# Table of mean nearest-neighbour distance and surface energy for films with (100) faces

8 films with (100) faces were calculated with r2SCAN in the unnamed plane-wave code. The table gives their mean nearest-neighbour distance and surface energy.

| crystal | crystal structure | film | mean nearest-neighbour distance (Å) | surface energy (J/m²) |
|---|---|---|---|---|
| Nb8In(100) | I4/mmm | 14.7 Å | 2.792 | 2.605 |
| Nb7Ru(100) | I4/mmm | 11.4 Å | 2.743 | 2.401 |
| TaW(100) | Cmmm | 11.2 Å | 2.703 | 3.720 |
| In3Ru(100) | P4_2/mnm | 17.5 Å | 2.667 | 1.536 |
| CuAuSn(100) | I4/mmm | 8.2 Å | 2.641 | 0.865 |
| NiSi(100) | Pmmn | 8.8 Å | 2.292 | 1.634 |
| BaY2NiO5(100) | Immm | 7.5 Å | 2.181 | 1.301 |
| CaPdBN(100) | P4/nmm | 16.8 Å | 1.832 | 1.338 |

Of all entries, Nb8In(100) reaches the largest mean nearest-neighbour distance (2.792 Å), while CaPdBN(100) has the smallest (1.832 Å). Where the mean nearest-neighbour distance is larger, the surface energy is usually higher too. The trend breaks for CuAuSn(100) and CaPdBN(100). Although the mean nearest-neighbour distance of CuAuSn(100) is larger, at 2.641 Å against 1.832 Å, its surface energy of 0.865 J/m² is lower than the 1.338 J/m² of CaPdBN(100).